# Crystals of four elements and their band gap and effective electron mass

This section reports the band gap and effective electron mass of 10 crystals of four elements. The values were computed at the AM05 level using Quantum ESPRESSO 7.5. Before these calculations, all structures were relaxed with r2SCAN. Unlike the other columns, the mean atomic mass comes from the formula alone.

| crystal | band gap (eV) | electron mass (mₑ) | mean atomic mass (u) |
|---|---|---|---|
| Y3Sc2InN6 (Cm) | 0.43 | 0.241 | 46 |
| Ca6Si2SO (C2/m) | 0.60 | 0.230 | 34 |
| Mg2ZrHfO6 (Fm-3m) | 0.81 | 0.242 | 41 |
| AgHgBiS3 (Cc) | 1.14 | 0.532 | 102 |
| Na2BiSbO6 (R3) | 1.74 | 0.427 | 47 |
| In2SiGeO7 (Cm) | 2.48 | 0.298 | 40 |
| LaYMgO4 (I4mm) | 2.73 | 0.530 | 45 |
| La2ScAlO6 (P4/mmm) | 2.85 | 0.543 | 45 |
| BaSrZr2O6 (Imm2) | 3.45 | 0.645 | 50 |
| La2SiGeO7 (Cm) | 4.40 | 0.522 | 45 |

The effective electron mass ranges from 0.230 mₑ for Ca6Si2SO to 0.645 mₑ for BaSrZr2O6. Where the effective electron mass is larger, the band gap is mostly larger too. The tendency does not hold for AgHgBiS3 and In2SiGeO7: AgHgBiS3 has the larger effective electron mass, 0.532 mₑ against 0.298 mₑ, but a smaller band gap, 1.14 eV against 2.48 eV. La2ScAlO6 and La2SiGeO7 form a second exception. La2ScAlO6 has the larger effective electron mass of the two, at 0.543 mₑ against 0.522 mₑ. Its band gap, however, is smaller than that of La2SiGeO7, at 2.85 eV against 4.40 eV. The effective electron mass hardly separates AgHgBiS3 (0.532 mₑ) from La2SiGeO7 (0.522 mₑ). The band gap does, with 1.14 eV against 4.40 eV.